Band gap and effective electron mass of crystals that contain yttrium

The table lists the calculated band gap and effective electron mass of 6 crystals that contain yttrium, obtained with revTPSS in VASP 6.6.1. The crystal structures were relaxed beforehand with r2SCAN.

```
crystal,structure,band gap (eV),electron mass (mₑ)
YScIn2N4,C2/m,1.80,0.2
YGa5N6,P-3m1,0.61,0.3
YSc2In2N5,R-3m,0.71,0.4
Y2BeP2S,P-6m2,1.04,0.6
Y3GeN3O2,Fmm2,2.31,0.7
YNbSiGeO8,I-4m2,2.92,2.4
```

Crystals with a larger band gap generally have a larger effective electron mass. Although the band gap of YScIn2N4 is larger than that of YSc2In2N5 (1.80 eV against 0.71 eV), its effective electron mass is smaller (0.2 mₑ against 0.4 mₑ).